Computed maximum zone-centre phonon frequency without LO shift, minimum optical phonon frequency and elastic constant C12 of crystals that contain oxygen

UPET calculations with PET-OMat-S give the maximum zone-centre phonon frequency without LO shift, minimum optical phonon frequency and elastic constant C12 of the 13 crystals that contain oxygen listed here.

```
crystal,structure,"max. phonon at Γ, no LO shift (cm⁻¹)",min. optical phonon at Γ (cm⁻¹),C12 (GPa)
W2MoO9,P4/mmm,945.4,-319,28
MgCoO2,P4/mmm,695.4,-245,119
Li2TaSbO6,R-3,831.2,-77,49
LaFeBiO,P4/nmm,437.4,35,74
MnGa2GeO6,P-6m2,658.4,66,223
LaRuBi2O6,R3,561.4,68,130
Ba2TaMnO6,P4/mmm,668.8,69,78
La2TiRuO6,R-3,660.6,73,164
In2NiO4,spinel,557.0,75,133
InAgO2,R-3m,563.6,79,62
Ti2MnPbO6,R3,760.0,97,98
Fe2NiO3,I4/mmm,458.6,132,102
SnO2,fluorite,504.1,284,46
```

The elastic constant C12 ranges from 28 GPa for W2MoO9 to 223 GPa for MnGa2GeO6. The maximum zone-centre phonon frequency without LO shift appears unrelated to the elastic constant C12 within this set. Imaginary phonon frequencies appear in the table with a negative sign. Their presence indicates that this form of the structure is not stable.